The table lists the minimum direct gap and electronic permittivity of 11 crystals of three elements, calculated with PBE in VASP 6.6.1.

| crystal | minimum direct gap (eV) | electronic relative permittivity |
|---|---|---|
| ScGaN2 (Pmmn) | 1.5 | 9.3 |
| Tl2IBr (P4/mmm) | 2.0 | 6.2 |
| Tl2SnCl6 (Fm-3m) | 2.5 | 3.5 |
| TiSnO4 (Pnc2) | 2.8 | 5.6 |
| PbTiO3 (P4mm) | 2.9 | 6.1 |
| HfZnO3 (R3c) | 3.4 | 4.7 |
| SrReH9 (P6_3/mmc) | 3.7 | 3.9 |
| SrHfO3 (I4/mcm) | 4.1 | 4.4 |
| K3BrCl2 (Immm) | 4.6 | 2.4 |
| Sr3PbF8 (Pm-3m) | 5.7 | 2.5 |
| Li2ClF (P4/mmm) | 6.6 | 2.5 |

The minimum direct gap ranges from 1.5 eV for ScGaN2 to 6.6 eV for Li2ClF. The electronic permittivity and the minimum direct gap largely run in opposite directions: the larger the minimum direct gap, the lower the electronic permittivity in most cases. Against this tendency, the electronic permittivity of HfZnO3 (4.7) is higher than that of Tl2SnCl6 (3.5), even though the minimum direct gap of HfZnO3 (3.4 eV) is larger than that of Tl2SnCl6 (2.5 eV).